Below are 16 crystals of four elements. Their minimum direct gap, transverse speed of sound, mean nearest-neighbour distance and bulk modulus come from PBEsol calculations carried out in the unnamed code.

```
crystal	minimum direct gap (eV)	transverse speed of sound (km/s)	mean nearest-neighbour distance (Å)	bulk modulus (GPa)
SrAgBiSe3 (P2_1/m)	0.905	1.794	2.83	44
Zr2AuRhSn2 (R3m)	1.145	2.549	2.69	133
MgZn3Te2Se2 (P3m1)	0.405	2.011	2.53	51
Ca2CdSe2F2 (P-4m2)	1.976	2.486	2.46	61
AlIn2As2P (Cm)	0.618	2.604	2.46	65
Al3Ga2InP6 (P3m1)	1.085	3.563	2.38	82
GaInAg2S4 (I-4)	0.581	1.959	2.37	68
LiAlCo4Se8 (F-43m)	0.381	2.471	2.37	84
Mg2GaAgS4 (I-42m)	2.055	2.403	2.35	64
Ba2ZrPbO6 (Fm-3m)	2.406	3.268	2.26	142
Sc3GaInN5 (R3m)	1.687	4.360	2.21	208
MgZnBi4O12 (Pm)	0.167	2.516	2.08	91
ScZrTaO6 (P4_2nm)	3.429	3.907	2.01	209
CaLa2SiO6 (R-3)	4.278	3.058	1.97	154
MgTiGeO5 (Amm2)	2.921	4.216	1.88	170
In2SiGeO7 (Cm)	2.497	3.082	1.76	130
```

A higher transverse speed of sound tends to go with a higher bulk modulus in this table. Al3Ga2InP6 and Zr2AuRhSn2 go against this tendency: Al3Ga2InP6 has the higher transverse speed of sound (3.563 km/s against 2.549 km/s), yet its bulk modulus, 82 GPa, is lower than that of Zr2AuRhSn2, 133 GPa.

Another exception is Ca2CdSe2F2 compared with GaInAg2S4. Although Ca2CdSe2F2 has the higher transverse speed of sound, 2.486 km/s against 1.959 km/s for GaInAg2S4, it has a lower bulk modulus: 61 GPa against 68 GPa. Of the crystals listed, 3 contain silver. Their mean transverse speed of sound is 2.052 km/s, compared with 3.084 km/s for the others.